Crystals that contain phosphorus and their calculated density, volume per atom, bulk modulus and estimated Vickers hardness

For 8 crystals that contain phosphorus, the density, volume per atom, bulk modulus and estimated Vickers hardness were calculated with PBEsol+D3(BJ), using SIESTA 5.4.2, and the results are collected in the table.

| crystal | structure | density (g/cm³) | volume per atom (Å³) | bulk modulus (GPa) | estimated Vickers hardness (GPa) |
|---|---|---|---|---|---|
| AlGaPN | R3m | 3.949 | 14.90 | 115 | 9 |
| Al2PN | P3m1 | 2.780 | 14.77 | 117 | 8 |
| Ga3As2P | P3m1 | 4.986 | 21.65 | 77 | 7 |
| Al3As2P | Imm2 | 3.321 | 21.82 | 79 | 6 |
| GaInAsP | Pmm2 | 5.069 | 23.79 | 72 | 6 |
| AlIn5P6 | P3m1 | 4.485 | 24.28 | 73 | 5 |
| InP | zinc blende | 4.809 | 25.17 | 69 | 5 |
| In3As2P | Imm2 | 5.397 | 26.93 | 63 | 4 |

In most pairs of crystals, the one with the higher estimated Vickers hardness has the smaller volume per atom. The estimated Vickers hardness of AlGaPN is higher than that of Al2PN, 9 GPa compared with 8 GPa, and still its volume per atom is larger: 14.90 Å³ for AlGaPN, 14.77 Å³ for Al2PN. If only the 4 crystals that contain indium are taken, the mean estimated Vickers hardness is 5 GPa. For the crystals that remain it is 8 GPa.